## Crystals of space group F-43m: elastic constant C12, elastic constant C11 and formation energy

Calculations with PET-OMAD-S in UPET 0.3.1 gave the elastic constant C12, elastic constant C11 and formation energy of the 10 crystals of space group F-43m in this table.

```
crystal    C12 (GPa)  C11 (GPa)  formation energy (eV/atom)
NbAlAgRu       173.7     179.36                     -0.1137
CsRbSnBr6        8.4      17.45                     -1.3688
HfSi5N8        234.2     384.07                     -1.1068
TiSi5N8        205.7     406.62                     -1.1449
Li2GaIr         90.5     123.41                     -0.3895
MgAl4CdS8       72.5     100.59                     -1.1224
Hf5SiN8        163.4     356.31                     -1.5915
MgGaAgPt       125.4     107.42                     -0.3566
Li2AlAg         45.1      67.36                     -0.2431
ZrSi5N8        234.3     377.22                     -1.0751
```

The highest elastic constant C11 belongs to TiSi5N8, at 406.62 GPa, and the lowest elastic constant C11 to CsRbSnBr6, at 17.45 GPa. As a tendency, the elastic constant C12 is higher where the elastic constant C11 is higher. TiSi5N8 breaks this tendency: its elastic constant C11 is higher than that of ZrSi5N8 (406.62 GPa against 377.22 GPa), yet its elastic constant C12 is lower (205.7 GPa against 234.3 GPa). Across TiSi5N8 406.62 GPa, ZrSi5N8 377.22 GPa, HfSi5N8 384.07 GPa, where one element moves down its group, the elastic constant C11 shows no steady trend. The 4 crystals that contain silicon have a mean elastic constant C11 of 381.06 GPa, the others one of 99.27 GPa.